VASP was used with PBEsol to calculate the change in volume per atom and maximum atomic spin moment of 11 cadmium-doped crystals. The table gives the results.

| crystal | crystal structure | defect | change in volume (%) | max. spin moment of an atom (μB) |
|---|---|---|---|---|
| LaYO3 | P3m1 | Cd-doped, cell of 30 atoms | 0.487 | 0.087 |
| Al3CoCuIr | P4mm | Cd-doped, cell of 24 atoms | 2.174 | 0.385 |
| KFeSe2 | C2/c | Cd-doped, cell of 32 atoms | 2.575 | 2.871 |
| Mn3O4 | I4_1/amd | Cd-doped, cell of 28 atoms | 2.652 | 4.055 |
| ScAl3N4 | P3m1 | Cd-doped, cell of 32 atoms | 2.844 | 0.195 |
| GaAlN2 | R3m | Cd-doped, cell of 28 atoms | 3.056 | 0.225 |
| MnNiO3 | R-3 | Cd-doped, cell of 40 atoms | 3.057 | 2.535 |
| NiO | R-3m | Cd-doped, cell of 28 atoms | 3.384 | 1.295 |
| LiMgVO4 | Cmcm | Cd-doped, cell of 28 atoms | 3.663 | 0.518 |
| AlBiO3 | R3c | Cd-doped, cell of 40 atoms | 4.494 | 0.158 |
| GaNO4 | I-4 | Cd-doped, cell of 24 atoms | 4.646 | 0.111 |

Here the maximum atomic spin moment does not follow the change in volume per atom in any clear pattern.